# Volume per atom and Young's modulus for a set of crystals of three elements

Below are the calculated volume per atom and Young's modulus of 7 crystals of three elements. All values were obtained with PET-OMat-S in UPET 0.3.1.

| crystal | structure | volume per atom (Å³) | Young's modulus (GPa) |
|---|---|---|---|
| ScIn3N4 | Pm | 15.7 | 137 |
| TaW5N6 | Cm | 10.5 | 389 |
| Fe2WB4 | Immm | 8.3 | 424 |
| CaCuO2 | P4/mmm | 12.0 | 163 |
| Al2NiCu5 | Pn-3m | 12.2 | 108 |
| YSc7N8 | C2/m | 11.9 | 342 |
| SrCaTe2 | P4/mmm | 35.5 | 54 |

In most cases, a larger volume per atom goes with a lower Young's modulus. The tendency does not hold for ScIn3N4 and Al2NiCu5. The volume per atom of ScIn3N4 is larger, 15.7 Å³ against 12.2 Å³, but its Young's modulus, 137 GPa, is higher than that of Al2NiCu5, 108 GPa. At 35.5 Å³, the volume per atom of SrCaTe2 is the largest in the set. That of Fe2WB4, 8.3 Å³, is the smallest.